**Aluminium vacancies and their calculated outward shift of the neighbours and maximum gap near the Fermi level**

We used VASP with PBE to calculate the outward shift of the neighbours and maximum gap near the Fermi level of 8 aluminium vacancies, and the table summarizes what came out.

```json
[
  {"crystal": "AlIn2P3", "crystal structure": "P3m1", "defect": "Al vacancy, cell of 23 atoms", "mean outward shift of neighbours (Å)": 0.10, "max. gap near the Fermi level (eV)": 0.665},
  {"crystal": "Al4GaSb5", "crystal structure": "Cm", "defect": "Al vacancy (site 1 of 4), cell of 29 atoms", "mean outward shift of neighbours (Å)": -0.26, "max. gap near the Fermi level (eV)": 0.736},
  {"crystal": "Al3InAs4", "crystal structure": "P-4m2", "defect": "Al vacancy (site 2 of 2), cell of 31 atoms", "mean outward shift of neighbours (Å)": -0.06, "max. gap near the Fermi level (eV)": 0.827},
  {"crystal": "Al6PN5", "crystal structure": "Cm", "defect": "Al vacancy (site 1 of 6), cell of 35 atoms", "mean outward shift of neighbours (Å)": 0.03, "max. gap near the Fermi level (eV)": 1.143},
  {"crystal": "ScAlN2", "crystal structure": "R-3m", "defect": "Al vacancy, cell of 27 atoms", "mean outward shift of neighbours (Å)": 0.16, "max. gap near the Fermi level (eV)": 1.229},
  {"crystal": "AlGa2N3", "crystal structure": "P3m1", "defect": "Al vacancy (site 1 of 2), cell of 35 atoms", "mean outward shift of neighbours (Å)": 0.28, "max. gap near the Fermi level (eV)": 1.481},
  {"crystal": "MnAl2O4", "crystal structure": "spinel", "defect": "Al vacancy, cell of 27 atoms", "mean outward shift of neighbours (Å)": 0.25, "max. gap near the Fermi level (eV)": 1.558},
  {"crystal": "Al2O3", "crystal structure": "R-3c", "defect": "Al vacancy, cell of 39 atoms", "mean outward shift of neighbours (Å)": 0.16, "max. gap near the Fermi level (eV)": 5.495}
]
```

As a rule, though not in every case, the crystals with a larger outward shift of the neighbours are also those with a larger maximum gap near the Fermi level. A counterexample is the Al vacancy in AlIn2P3, whose outward shift of the neighbours (0.10 Å) is larger than that of the Al vacancy in Al3InAs4 (−0.06 Å) but whose maximum gap near the Fermi level (0.665 eV) is smaller than the value for the Al vacancy in Al3InAs4 (0.827 eV). At one end of the range sits the Al vacancy in Al2O3, whose maximum gap near the Fermi level is 5.495 eV, and at the other end sits the Al vacancy in AlIn2P3, with 0.665 eV.